For 11 crystals of space group R-3m that contain oxygen, the elastic constant C13 and Young's modulus given below were obtained from MACE-MPA-0 calculations performed with MACE 0.3.16.

```
crystal     C13 (GPa)  Young's modulus (GPa)
MgZr4O8         50.47                 111.71
Mg3ZnGe2O8      91.98                 215.53
Zn2GaIn3O8      91.42                 155.03
Mg3ZnSi2O8      90.00                 247.41
Sc4Cu3AgO8      88.17                 106.87
NbGeO4         163.82                 204.26
CsPd2O3         28.35                  50.21
Ca8ZnSnO10      60.79                 134.42
ScZn2Al3O8     105.92                 222.87
Ga6O            22.09                  54.07
Mg3ZnSn2O8      93.78                 167.39
```

Of all entries, Mg3ZnSi2O8 shows the highest Young's modulus, 247.41 GPa, and CsPd2O3 the lowest, 50.21 GPa. For most of the crystals, a higher Young's modulus goes together with a higher elastic constant C13. One departure from the trend involves Mg3ZnSi2O8 and NbGeO4: Mg3ZnSi2O8 has the higher Young's modulus of the two (247.41 GPa versus 204.26 GPa) but the lower elastic constant C13 (90.00 GPa versus 163.82 GPa). The Young's modulus decreases with each step down the group, as seen in the series Mg3ZnSi2O8 247.41 GPa, Mg3ZnGe2O8 215.53 GPa, Mg3ZnSn2O8 167.39 GPa.

The present calculations give no indication of whether every crystal considered can be synthesised. Some exist only as hypothetical structures.